# Volume per atom, density of states near the Fermi level and Fermi velocity for a set of crystals that contain fluorine

The table below lists the volume per atom, density of states near the Fermi level and Fermi velocity of 7 crystals that contain fluorine. All values were calculated with PBE+D3(BJ) in VASP 6.6.1.

| crystal | structure | volume per atom (Å³) | DOS within 0.2 eV of the Fermi level (states/eV per atom) | mean Fermi velocity (×10⁵ m/s) |
|---|---|---|---|---|
| InBiNF | P3m1 | 19.338 | 0.18 | 10.471 |
| NbSbF | R3m | 18.846 | 0.43 | 5.000 |
| TaPF | P3m1 | 16.487 | 0.64 | 3.798 |
| InAgNF | P3m1 | 18.085 | 0.48 | 3.575 |
| AlAgNF | P3m1 | 15.680 | 0.47 | 3.163 |
| InCuNF | R3m | 12.983 | 0.23 | 1.922 |
| AgF2 | fluorite | 13.172 | 2.05 | 1.025 |

The largest volume per atom in the table belongs to InBiNF, at 19.338 Å³. At the other end, InCuNF has the smallest volume per atom, at 12.983 Å³. There is a general tendency for a higher Fermi velocity to go with a larger volume per atom. Do not expect it to hold for every pair. Compare TaPF with InAgNF. The Fermi velocity is 3.798 ×10⁵ m/s for TaPF and 3.575 ×10⁵ m/s for InAgNF, so TaPF has the higher Fermi velocity. Even so, its volume per atom is smaller: 16.487 Å³ against 18.085 Å³.